In this experiment 19 crystals that contain tin were calculated with PET-MAD-S 1.6+D3(BJ) in UPET, and their density and volume per atom are set out below. Mean atomic masses were obtained from the formulae rather than computed.

```
crystal,density (g/cm³),volume per atom (Å³),mean atomic mass (u)
Cs4TiSnCl12 (P4/mmm),3.473,29.8,62
SrSnO3 (I4/mcm),6.431,13.1,51
Ca2CdSnCl8 (P4mm),3.032,27.2,50
SnSeS (P2/m),5.192,24.5,77
Sn3SeS5 (Cm),4.688,23.4,66
Ge2Sn2Se7S (Cm),5.554,24.1,81
SnF4 (C2/c),5.898,11.0,39
SnSeS (P-3m1),5.206,24.4,77
MgSnO3 (R-3),5.673,11.2,38
SnCO4 (Cc),4.568,11.8,32
HfCd2Cu4SnS8 (Amm2),5.171,20.7,65
ZrSnO3 (R3m),5.898,14.5,52
TiSn3Se4S4 (P3m1),4.997,23.5,71
TiSn3SeS7 (P3m1),4.354,22.5,59
SnO2 (P6_3mc),6.367,13.1,50
Sn4Se3S5 (P3m1),5.010,24.1,73
SnO2 (C222_1),3.930,21.2,50
GeSnO4 (Pnc2),6.779,10.4,43
SnSe2 (Ibam),4.721,32.4,92
```

- Sorting the table by mean atomic mass shows the volume per atom increasing for the most part.
- A departure from this is found for Sn3SeS5 and Ca2CdSnCl8. Although the mean atomic mass of Sn3SeS5 is higher (66 u versus 50 u), its volume per atom is smaller (23.4 Å³ versus 27.2 Å³).
- SnSe2 shows the largest volume per atom in the table (32.4 Å³), GeSnO4 the smallest (10.4 Å³).